Here we compare 7 crystals that contain platinum in terms of their Debye temperature, shear modulus and bulk modulus. The values were computed with PBE, using CP2K 2026.2. Only the mean atomic mass is not a calculated quantity here. It is determined by the chemical formula.

| crystal | elastic Debye temperature (K) | shear modulus (GPa) | mean atomic mass (u) | bulk modulus (GPa) |
|---|---|---|---|---|
| TiAlCoPt (Pmmm) | 377.78 | 72.72 | 82.2 | 185.71 |
| Pt2SiGe (P4/mmm) | 153.06 | 16.64 | 122.7 | 161.62 |
| Ni3PtSiGe3 (Pm) | 356.24 | 60.36 | 77.1 | 136.07 |
| NiPtAs4 (P2_1/c) | 358.50 | 69.13 | 92.2 | 122.08 |
| YPtSb (half-Heusler) | 263.22 | 48.72 | 135.2 | 98.47 |
| PtSn2 (fluorite) | 183.79 | 24.94 | 144.2 | 88.12 |
| PtAs2 (C2/c) | 275.00 | 47.85 | 115.0 | 87.71 |

On the whole, the shear modulus is higher in crystals whose Debye temperature is higher, although not in every case. One exception is PtAs2: its Debye temperature of 275.00 K is higher than that of YPtSb (263.22 K), but its shear modulus, 47.85 GPa, is lower than the 48.72 GPa of YPtSb. In this set, no crystal exceeds TiAlCoPt in shear modulus (72.72 GPa), and none falls below Pt2SiGe (16.64 GPa).